Calculated outward shift of the neighbours and density of states near the Fermi level of point defects in crystals that contain germanium

Listed are 8 point defects in crystals that contain germanium with their outward shift of the neighbours and density of states near the Fermi level, as calculated by PBEsol in the unnamed code.

```
crystal	crystal structure	defect	mean outward shift of neighbours (Å)	DOS within 0.4 eV of the Fermi level (states/eV per atom)
Ti3NbSi3Ge	Pm	Ge-on-Si antisite (site 3 of 3), cell of 32 atoms	0.03	0.6
Si2GeC	P3m1	Ge-on-C antisite (site 2 of 2), cell of 32 atoms	0.29	0.2
Pt8Si5Ge3	Cm	Pt-on-Ge antisite (site 2 of 3), cell of 32 atoms	0.03	0.3
Ge7Sn	R3m	Sn-on-Ge antisite (site 6 of 7), cell of 32 atoms	0.11	0.1
Si5GeSnC	Cm	Ge-on-C antisite, cell of 32 atoms	0.39	0.2
Si4Ge3Sn4C5	Pm	Ge-on-Si antisite (site 2 of 4), cell of 32 atoms	0.08	0.2
W5Ge3	P6_3/mcm	W-on-Ge antisite, cell of 32 atoms	-0.01	0.6
LaRhGe3	Fmm2	Ge vacancy (4-fold site), +1.2% biaxial strain in the (110) plane, cell of 24 atoms	0.01	0.4
```

On the whole, the outward shift of the neighbours is smaller where the density of states near the Fermi level is higher, although the tendency is not strict. One departure from this is found for the Ge-on-C antisite in Si5GeSnC compared with the Sn-on-Ge antisite in Ge7Sn. The density of states near the Fermi level is higher for the Ge-on-C antisite in Si5GeSnC (0.2 states/eV per atom against 0.1 states/eV per atom), but the outward shift of the neighbours is larger (0.39 Å against 0.11 Å). The 3 crystals that contain tin have a mean density of states near the Fermi level of 0.2 states/eV per atom, the others one of 0.4 states/eV per atom.